Calculated mean nearest-neighbour distance and density of crystals of space group Pm

Using CP2K 2026.2 with PBEsol, we calculated the mean nearest-neighbour distance and density of 20 crystals of space group Pm. Here are the numbers. We list the mean atomic mass for reference. It is taken from the formula rather than computed.

| crystal | mean nearest-neighbour distance (Å) | density (g/cm³) | mean atomic mass (u) |
|---|---|---|---|
| Ta2NbCN2 | 2.079 | 12.0 | 82.5 |
| NiPtSiGe | 2.365 | 10.4 | 88.6 |
| FeCo2PtB4 | 1.970 | 10.3 | 51.5 |
| Ni3PdRu4Si4 | 2.372 | 9.0 | 66.6 |
| Ni3IrSi3Ge | 2.312 | 8.4 | 65.6 |
| FeCo2PdB4 | 1.958 | 8.2 | 40.4 |
| HfNiRu2Si4 | 2.359 | 8.0 | 69.0 |
| TaNb2PdSi4 | 2.549 | 8.0 | 73.2 |
| Ti2NiPtSi2Ge2 | 2.475 | 7.6 | 68.9 |
| FeCo2NiB4 | 1.950 | 7.5 | 34.5 |
| Ni2Pd2Si3Ge | 2.339 | 7.4 | 60.9 |
| Ni6IrRuSi8 | 2.301 | 7.3 | 54.4 |
| Ni6PdIrSi8 | 2.299 | 7.2 | 54.7 |
| Ti4Ni3IrSi4 | 2.400 | 7.0 | 56.0 |
| TaVO5 | 1.817 | 6.0 | 44.6 |
| Si2GeSn3N8 | 1.859 | 5.2 | 42.6 |
| In4CuAg3S8 | 2.404 | 4.9 | 68.9 |
| ZrCrO5 | 1.801 | 4.3 | 31.9 |
| AlGaAsN | 2.044 | 4.3 | 46.4 |
| Al3GaSb3P | 2.537 | 4.2 | 68.4 |

The mean nearest-neighbour distance and the mean atomic mass mostly move together here. A crystal with a larger mean nearest-neighbour distance usually also has a higher mean atomic mass. One exception is Ti4Ni3IrSi4 compared with Ta2NbCN2: Ti4Ni3IrSi4 has the larger mean nearest-neighbour distance of the two (2.400 Å against 2.079 Å), yet its mean atomic mass is lower (56.0 u against 82.5 u).